# Calculated values: band gap and ionisation energy of films that contain zinc

The following table gives calculated band gap and ionisation energy for 12 films that contain zinc. The calculations used PBEsol as implemented in Quantum ESPRESSO.

```
crystal            crystal structure                    film  band gap (eV)  ionisation energy (eV)
ZnTe(10-10)                   P6_422                   9.9 Å           0.89                     4.8
Zn2CdHg3Te6(010)                  Cm                  13.4 Å           0.94                     5.1
CaZn2Sb2(0001)                     –  8 Å, Zn at the surface           0.24                     5.1
ZnCd4Te4Se(11-20)                R3m                   6.7 Å           1.48                     5.3
ZnGeN2(100)                   Pna2_1                  13.6 Å           1.11                     5.5
Zn5TeSe2S2(11-20)                R3m                   7.9 Å           1.95                     5.6
Zn5SeS4(010)                      Cm                   7.7 Å           2.34                     6.0
ZnSiS3(010)                       Cc                  22.2 Å           1.68                     6.0
MgZn2Se3(010)                   Imm2                  18.3 Å           1.84                     6.0
ZnSi2SnO6(001)                  C2/c                  10.2 Å           2.81                     6.2
Mg2Zn3S5(11-20)                  R3m                   3.9 Å           3.07                     6.3
Zn3SO2(110)                   Cmc2_1                  15.3 Å           1.60                     6.4
```

Of all entries, the highest ionisation energy belongs to Zn3SO2(110) (6.4 eV) and the lowest ionisation energy to ZnTe(10-10) (4.8 eV). Where the ionisation energy is higher, the band gap is usually larger too. One departure from the trend concerns Zn3SO2(110) and Zn5SeS4(010). The ionisation energy is 6.4 eV for Zn3SO2(110) and 6.0 eV for Zn5SeS4(010), while the band gap is 1.60 eV and 2.34 eV respectively, so the band gap of Zn3SO2(110) is smaller. Averaged over the 4 crystals that contain tellurium, the ionisation energy is 5.2 eV, compared with 5.9 eV for the remaining entries.